Oxygen vacancies: gap between filled and empty levels and maximum shift of a host atom

The gap between filled and empty levels and maximum shift of a host atom below were calculated for 12 oxygen vacancies with PBE, using the unnamed plane-wave code.

\begin{tabular}{lrrrr}
\hline
crystal & crystal structure & defect & gap between filled and empty levels (eV) & max. shift of a host atom (Å) \\
\hline
MnO & R-3m & O vacancy, +4.5\% biaxial strain in the (0001) plane, cell of 31 atoms & 0.464 & 0.034 \\
MgO & wurtzite & O vacancy, cell of 47 atoms & 1.952 & 0.035 \\
KTaO3 & cubic perovskite & O vacancy, cell of 39 atoms & 0.000 & 0.071 \\
Zr2HfTiO8 & Pm & O vacancy (site 4 of 8), cell of 23 atoms & 0.436 & 0.136 \\
Al2O3 & C2/m & O vacancy (site 2 of 3), cell of 59 atoms & 3.385 & 0.146 \\
Si3GeO8 & Cmmm & O vacancy (site 3 of 3), cell of 47 atoms & 2.634 & 0.205 \\
TaNbP2O10 & P4mm & O vacancy (site 3 of 4), cell of 27 atoms & 0.000 & 0.231 \\
Sr3As2O8 & R-3m & O vacancy (2-fold site), cell of 51 atoms & 3.169 & 0.256 \\
Ti3GeO8 & P2/m & O vacancy (site 4 of 4), cell of 47 atoms & 0.051 & 0.272 \\
LuScSi2O7 & C2 & O vacancy (site 3 of 4), cell of 32 atoms & 3.731 & 0.317 \\
ScGa3O6 & Cm & O vacancy (next to 2 Ga and 1 Sc), cell of 29 atoms & 1.680 & 0.569 \\
Zn6CdO7 & C2/m & O vacancy (site 2 of 4), cell of 41 atoms & 0.857 & 0.602 \\
\hline
\end{tabular}

Of all entries, the O vacancy in Zn6CdO7 has the largest maximum shift of a host atom (0.602 Å) and the O vacancy in MnO the smallest (0.034 Å). In this table, gap between filled and empty levels and maximum shift of a host atom show no clear relation.